# Lattice parameter a, formation energy and longitudinal speed of sound of crystals of space group P4mm that contain carbon

For 8 crystals of space group P4mm that contain carbon, the table gives the lattice parameter a, formation energy and longitudinal speed of sound as MACE-MPA-0 calculations in MACE yield them.

```
crystal	a (Å)	formation energy (eV/atom)	longitudinal speed of sound (km/s)
TiCr2WC2	3.02	-0.352	7.2
TiMoCN	3.07	-0.768	8.3
TiNbCN	3.10	-1.071	8.6
Nb3Mo3C4	3.14	-0.279	7.8
HfTiCN	3.16	-1.371	7.3
Ta4CBr	3.20	-0.093	3.7
Cd2Co3Ni3C2	3.85	0.087	5.5
Mn6ZnHgCN	3.93	-0.100	5.3
```

A higher longitudinal speed of sound usually goes with a lower formation energy, although the trend is not strict. One exception involves TiMoCN and HfTiCN. Although TiMoCN has the higher longitudinal speed of sound, with 8.3 km/s against 7.3 km/s, its formation energy of -0.768 eV/atom is higher than that of HfTiCN, -1.371 eV/atom. With almost equal longitudinal speed of sound (7.2 km/s for TiCr2WC2, 7.3 km/s for HfTiCN), the two crystals still reach quite different values of formation energy, -0.352 eV/atom and -1.371 eV/atom. The 4 crystals that contain titanium have a mean formation energy of -0.890 eV/atom, the others one of -0.096 eV/atom.